## Crystals of space group P3m1 that contain bismuth and their calculated density and volume per atom

For 11 crystals of space group P3m1 that contain bismuth, the density and volume per atom were obtained from PBE calculations in the unnamed plane-wave code and are collected in the following table. The mean atomic mass is included for reference and is derived from the chemical formula rather than from the calculations.

```
crystal      density (g/cm³)  volume per atom (Å³)  mean atomic mass (u)
InAg9SnBi               9.83                 19.89                117.78
PdPtSnBi               11.80                 22.13                157.30
InAg9BiSb               9.81                 19.98                118.03
Ga2BiN3                 7.45                 14.51                 65.07
GaInAg9Bi               9.78                 19.31                113.70
InAg9AuBi              10.71                 19.27                124.30
TiMnBiAs                8.03                 20.00                 96.68
Au3PtSn2Bi2            12.18                 24.56                180.17
Al2BiAs                 5.00                 28.07                 84.47
AuPtSnBi               12.51                 23.88                179.94
AlInBiP                 5.43                 29.20                 95.44
```

The lowest density is obtained for Al2BiAs, with 5.00 g/cm³, and the highest for AuPtSnBi, with 12.51 g/cm³. Crystals with a higher density tend to have a higher mean atomic mass as well. An exception is found for InAg9SnBi and InAg9BiSb. The density of InAg9SnBi is higher (9.83 g/cm³ against 9.81 g/cm³), yet its mean atomic mass is lower (117.78 u against 118.03 u). The 3 crystals that contain platinum have a mean density of 12.16 g/cm³, compared with 8.26 g/cm³ for the others.